Calculated outward shift of the neighbours, maximum shift of a host atom and defect formation energy for a set of point defects in crystals that contain selenium

This table gives calculated values of the outward shift of the neighbours, maximum shift of a host atom and defect formation energy for 9 point defects in crystals that contain selenium. The calculations used PET-OMat-S and were carried out in UPET 0.3.1.

| crystal | crystal structure | defect | mean outward shift of neighbours (Å) | max. shift of a host atom (Å) | defect formation energy (eV) |
|---|---|---|---|---|---|
| Cd2SeS | Pm | S vacancy (site 4 of 4), cell of 31 atoms | -0.209 | 0.81 | 2.51 |
| Sn4TeSe2S5 | Cm | S vacancy (site 4 of 4), cell of 23 atoms | 0.102 | 0.58 | 1.10 |
| Hg4GeSnSe8 | C2 | Hg-on-Se antisite (site 2 of 4), cell of 28 atoms | 0.264 | 0.54 | 1.06 |
| Sn3TeSe2 | P-3m1 | Se vacancy, cell of 23 atoms | -0.184 | 0.45 | 1.95 |
| Ge4Te3Se | Cm | Se-on-Te antisite (site 1 of 2), cell of 24 atoms | -0.070 | 0.12 | -0.16 |
| Hf3SnSe2S6 | – | Se-on-S antisite (next to 2 Hf and 1 Sn), sheet, cell of 36 atoms | 0.015 | 0.12 | 0.25 |
| Zr2SeC | R-3m | C vacancy, cell of 27 atoms | 0.079 | 0.08 | 2.77 |
| Sc4Se3S3 | – | Se-on-S antisite (6-fold site), sheet, cell of 20 atoms | 0.046 | 0.07 | 0.29 |
| HfSeS | – | S-on-Se antisite, sheet, cell of 36 atoms | -0.012 | 0.03 | -0.38 |

No evident connection between the maximum shift of a host atom and the outward shift of the neighbours can be discerned in these data.

Energies are given for neutral defects, with the pure elements serving as the reference for atoms added or removed.